Crystals of space group Immm: calculated band gaps

We calculated the band gaps of 6 crystals of space group Immm with r2SCAN-L as implemented in VASP, and the table that follows reports the values obtained. Before these calculations, the crystal structures had been relaxed with r2SCAN. The mean atomic mass in the table is not a result of the calculations but follows directly from the chemical formula.

```json
[
  {"crystal": "Ba2CuO3", "mean atomic mass (u)": 64, "band gap (eV)": 0.00},
  {"crystal": "GaSnBr5", "mean atomic mass (u)": 84, "band gap (eV)": 0.53},
  {"crystal": "GaSnF5", "mean atomic mass (u)": 40, "band gap (eV)": 3.21},
  {"crystal": "Ir3RuO8", "mean atomic mass (u)": 67, "band gap (eV)": 0.00},
  {"crystal": "GaSnCl5", "mean atomic mass (u)": 52, "band gap (eV)": 1.50},
  {"crystal": "GaSnH5", "mean atomic mass (u)": 28, "band gap (eV)": 0.00}
]
```

No evident connection between the band gap and the mean atomic mass can be read from the table. The band gap decreases steadily along GaSnF5 3.21 eV, GaSnCl5 1.50 eV, GaSnBr5 0.53 eV, a series in which one element descends through its group while the rest of the formula is kept.